Young's modulus and Debye temperature of crystals that contain selenium

Calculated values of Young's modulus and Debye temperature for 9 crystals that contain selenium follow. Method: SG4, program: VASP 6.6.1.

```
crystal              Young's modulus (GPa)  elastic Debye temperature (K)
Hg2SeS (P-4m2)                        38.6                            149
Ga3CuP2Se2 (P-4m2)                    98.3                            336
Ba2HfSe2S2 (I4/mmm)                   77.8                            251
ScCuSe2 (I-42d)                       15.7                            127
GaHgSbSe (R3m)                        58.5                            197
Ga2TeSe2 (I4_1md)                     39.0                            194
Ga2TeSeS (Cc)                         43.6                            215
InCu2BSe4 (I-4)                       78.8                            275
HgSe (zinc blende)                    38.8                            145
```

The Debye temperature and the Young's modulus tend to increase together across the table. The trend breaks for Hg2SeS and HgSe. Although the Debye temperature of Hg2SeS is higher, at 149 K against 145 K, its Young's modulus of 38.6 GPa is lower than the 38.8 GPa of HgSe. The Young's modulus ranges from 15.7 GPa for ScCuSe2 to 98.3 GPa for Ga3CuP2Se2.